# Calculated mean nearest-neighbour distance, surface energy, electron affinity and band gap of films with (001) faces that contain iodine

Calculations with PBEsol in GPAW 26.7.0 gave the mean nearest-neighbour distance, surface energy, electron affinity and band gap of 6 films with (001) faces that contain iodine, which are collected in the table below.

```
crystal    crystal structure    film  mean nearest-neighbour distance (Å)  surface energy (J/m²)  electron affinity (eV)  band gap (eV)
InI(001)                Cmcm   7.0 Å                                 3.21                    0.2                   3.544           1.70
BaI2(001)               Pnma  10.6 Å                                 3.42                    0.2                   2.724           3.89
LiI(001)           rock salt  11.8 Å                                 2.85                    0.1                   1.783           4.25
KI(001)            rock salt   7.0 Å                                 3.46                    0.1                   1.724           4.08
CsI3(001)               Pnma  10.1 Å                                 3.12                    0.1                   4.038           1.88
CsI(001)           rock salt   3.8 Å                                 3.82                    0.1                   1.436           3.93
```

The electron affinity and the band gap generally moved in opposite directions: a larger electron affinity mostly went with a smaller band gap. Compared with CsI(001), LiI(001) had a larger electron affinity, 1.783 eV against 1.436 eV, and yet a larger band gap, 4.25 eV against 3.93 eV, contrary to the tendency.